Values of density of states near the Fermi level, volume per atom and formation energy for 13 crystals that contain ruthenium. They were calculated in SIESTA with RPBE.

| crystal | structure | DOS within 0.2 eV of the Fermi level (states/eV per atom) | volume per atom (Å³) | formation energy (eV/atom) |
|---|---|---|---|---|
| LaRuSi3 | I4mm | 0.39 | 18.6 | −0.6649 |
| Ni3RuSn4 | R3 | 0.53 | 17.3 | 0.0045 |
| AgRu | WC type | 1.02 | 16.4 | 0.5912 |
| Ru2BSb | P2_1 | 0.82 | 16.2 | 0.2228 |
| Nb2Ru3 | R-3m | 1.18 | 15.8 | 0.1039 |
| NbIrRu2 | Heusler | 2.12 | 15.5 | 0.1178 |
| Ru3W2 | R-3m | 1.22 | 15.1 | 0.1630 |
| NbAlRu2 | Heusler | 0.07 | 15.1 | −0.6769 |
| TaRhRu2 | P4/mmm | 1.02 | 15.0 | −0.3347 |
| NiRu2 | fluorite | 1.76 | 15.0 | 0.8053 |
| Ru3Mo2 | R-3m | 1.28 | 14.9 | 0.1414 |
| CuPtIrRu | P4mm | 0.72 | 14.3 | −0.0303 |
| HfTiRuN3 | P3m1 | 0.48 | 10.7 | −1.0092 |

The volume per atom of LaRuSi3 is 18.6 Å³, the largest here. The volume per atom of HfTiRuN3 is 10.7 Å³, the smallest here. Sorting by formation energy does not put the volume per atom in any clear order.